**Crystals that contain lithium and their band gaps**

Calculations with r2SCAN+D3(BJ), carried out in GPAW, yielded the band gaps of the 11 crystals that contain lithium shown in the table. Relaxation of the crystal structures had been carried out with PBE before these calculations. The mean atomic mass is not a result of the calculations but follows from the chemical formula.

| crystal | band gap (eV) | mean atomic mass (u) |
|---|---|---|
| Li2PbSbN (P4/mmm) | 0.0 | 71 |
| Li2PbAsN (P4/mmm) | 0.0 | 62 |
| LiGaSe2 (R3m) | 0.3 | 59 |
| Li2PbPN (P4/mmm) | 0.0 | 53 |
| LiCdP (half-Heusler) | 1.0 | 50 |
| BaLiF3 (cubic perovskite) | 7.3 | 40 |
| BaLiGaF6 (P312) | 6.9 | 36 |
| LiBeAs (P4/nmm) | 1.4 | 30 |
| K4LiAlF8 (C2/m) | 6.5 | 24 |
| NaLi7O4 (P-43m) | 5.1 | 11 |
| Li4HN (I4_1/a) | 2.4 | 7 |

As a rule, crystals whose mean atomic mass is higher have a smaller band gap. The tendency is not followed by BaLiF3 and Li4HN. Although the mean atomic mass of BaLiF3 is higher (40 u against 7 u), its band gap is larger than that of Li4HN (7.3 eV against 2.4 eV). BaLiGaF6 and NaLi7O4 constitute a further case that runs counter to the tendency. The mean atomic mass is higher for BaLiGaF6, at 36 u versus 11 u, whereas the band gap is larger for BaLiGaF6 (6.9 eV) than for NaLi7O4 (5.1 eV). Averaged over the 3 crystals that contain fluorine, the band gap is 6.9 eV, compared with 1.3 eV for the rest of the table.

The ability to make all of these crystals is not demonstrated by such calculations, and some of them are known only on paper.